Calculated band gap, density and volume per atom for crystals of space group P-4m2

We ran r2SCAN+D3(BJ) calculations in VASP for 10 crystals of space group P-4m2. The table shows the resulting band gap, density and volume per atom.

| crystal | band gap (eV) | density (g/cm³) | volume per atom (Å³) |
|---|---|---|---|
| InBN2 | 1.15 | 6.4 | 9.94 |
| Ga3AlN4 | 2.74 | 5.5 | 11.08 |
| Zn2SeS | 2.24 | 4.8 | 20.76 |
| Ga3AlAs4 | 1.37 | 4.9 | 22.48 |
| Ga2SbAs | 0.31 | 5.5 | 25.37 |
| Cd2SeS | 1.25 | 5.2 | 26.72 |
| Hg2SeS | 0.00 | 7.8 | 27.43 |
| HgCdSe2 | 0.16 | 6.8 | 28.84 |
| Cd2TeS | 0.95 | 5.4 | 29.63 |
| MgCdTe2 | 2.06 | 4.8 | 33.87 |

Crystals with a higher density tend to have a smaller band gap. Take Ga3AlN4 and Ga3AlAs4. The density of Ga3AlN4 is higher (5.5 g/cm³ vs. 4.9 g/cm³), but its band gap is larger (2.74 eV vs. 1.37 eV). This goes against the trend. For Ga3AlN4 and Cd2TeS, the density is close: 5.5 g/cm³ versus 5.4 g/cm³. The band gap is not close: 2.74 eV versus 0.95 eV.